Band gap, density and volume per atom computed for crystals that contain hafnium

For 7 crystals that contain hafnium, band gap, density and volume per atom were calculated with WC using SIESTA 5.4.2. The results are given below.

```
crystal    structure  band gap (eV)  density (g/cm³)  volume per atom (Å³)
HfNbN2         P-6m2          0.000           11.299                 11.00
Zr5HfC3N3         Cm          0.000            8.017                 12.30
Hf2TiN3         C2/m          0.000           11.370                 10.88
HfSe2         Pca2_1          0.712            8.420                 22.12
HfWO5         Pmn2_1          0.761            7.400                 14.18
Hf2GeSnO8       Cmm2          2.120            7.935                 11.79
ZrHfTi2O8         Pm          2.864            3.811                 17.92
```

A larger band gap is mostly accompanied by a lower density. Compare HfSe2 (band gap 0.712 eV, density 8.420 g/cm³) with Zr5HfC3N3 (band gap 0.000 eV, density 8.017 g/cm³). Here the crystal with the larger band gap has the higher density. The highest density in the table belongs to Hf2TiN3 (11.370 g/cm³), the lowest to ZrHfTi2O8 (3.811 g/cm³).